What follows is a table of 13 crystals that contain cadmium. The density of states near the Fermi level and mean nearest-neighbour distance in it were calculated at the r2SCAN level with the unnamed code.

```json
[
  {"crystal": "Mg2TlCd (F-43m)", "DOS within 0.2 eV of the Fermi level (states/eV per atom)": 0.44, "mean nearest-neighbour distance (Å)": 3.124},
  {"crystal": "CdCuO2 (P3m1)", "DOS within 0.2 eV of the Fermi level (states/eV per atom)": 0.83, "mean nearest-neighbour distance (Å)": 2.011},
  {"crystal": "CdGeSbP (R3m)", "DOS within 0.2 eV of the Fermi level (states/eV per atom)": 0.47, "mean nearest-neighbour distance (Å)": 2.552},
  {"crystal": "NaCd4As3 (R-3m)", "DOS within 0.2 eV of the Fermi level (states/eV per atom)": 0.02, "mean nearest-neighbour distance (Å)": 2.742},
  {"crystal": "Li5Cd2 (R-3m)", "DOS within 0.2 eV of the Fermi level (states/eV per atom)": 0.41, "mean nearest-neighbour distance (Å)": 2.844},
  {"crystal": "CdPbS2 (P4/mmm)", "DOS within 0.2 eV of the Fermi level (states/eV per atom)": 0.10, "mean nearest-neighbour distance (Å)": 2.864},
  {"crystal": "InCd2N (R-3m)", "DOS within 0.2 eV of the Fermi level (states/eV per atom)": 0.35, "mean nearest-neighbour distance (Å)": 2.538},
  {"crystal": "CdAg2PbTeS3 (Cm)", "DOS within 0.2 eV of the Fermi level (states/eV per atom)": 0.12, "mean nearest-neighbour distance (Å)": 2.575},
  {"crystal": "ZnCdSn2O4 (P4/mmm)", "DOS within 0.2 eV of the Fermi level (states/eV per atom)": 0.17, "mean nearest-neighbour distance (Å)": 2.385},
  {"crystal": "Cd3HgSe4 (R-3m)", "DOS within 0.2 eV of the Fermi level (states/eV per atom)": 0.32, "mean nearest-neighbour distance (Å)": 2.844},
  {"crystal": "Cd2BiCl (R-3m)", "DOS within 0.2 eV of the Fermi level (states/eV per atom)": 0.27, "mean nearest-neighbour distance (Å)": 3.014},
  {"crystal": "Rb4Cd2CS2 (P4/mmm)", "DOS within 0.2 eV of the Fermi level (states/eV per atom)": 0.58, "mean nearest-neighbour distance (Å)": 2.964},
  {"crystal": "CdPbSe2 (P4/mmm)", "DOS within 0.2 eV of the Fermi level (states/eV per atom)": 0.13, "mean nearest-neighbour distance (Å)": 2.973}
]
```

In this set, Mg2TlCd has the largest mean nearest-neighbour distance, 3.124 Å, and CdCuO2 the smallest, 2.011 Å. For these crystals, knowing the density of states near the Fermi level doesn't tell you much about the mean nearest-neighbour distance.